**Maximum atomic spin moment, distance to the site's neighbours and maximum gap near the Fermi level of hydrogen-doped crystals that contain oxygen**

We calculated the maximum atomic spin moment, distance to the site's neighbours and maximum gap near the Fermi level of 6 hydrogen-doped crystals that contain oxygen with PBEsol, using the unnamed plane-wave code. The results are listed below.

```
crystal  crystal structure                     defect  max. spin moment of an atom (μB)  mean distance to neighbours (Å)  max. gap near the Fermi level (eV)
LiNbO3                 R-3  H-doped, cell of 40 atoms                               0.2                            2.211                                 2.9
MgAl2O4               Cmcm  H-doped, cell of 70 atoms                               0.1                            2.013                                 4.2
SiO2                P3_221  H-doped, cell of 27 atoms                               0.1                            1.861                                 3.0
Y2O3                  Ia-3  H-doped, cell of 40 atoms                               0.1                            2.344                                 3.5
GeO2              P4_12_12  H-doped, cell of 24 atoms                               0.1                            1.774                                 2.2
VTlO3                 Pbcm  H-doped, cell of 40 atoms                               0.5                            1.685                                 2.2
```

The maximum gap near the Fermi level and the distance to the site's neighbours tend to rise together: a larger maximum gap near the Fermi level usually comes with a larger distance to the site's neighbours. The tendency does not hold for H-doped MgAl2O4 and H-doped LiNbO3. Although H-doped MgAl2O4 has a larger maximum gap near the Fermi level (4.2 eV against 2.9 eV), its distance to the site's neighbours of 2.013 Å is smaller than the 2.211 Å of H-doped LiNbO3.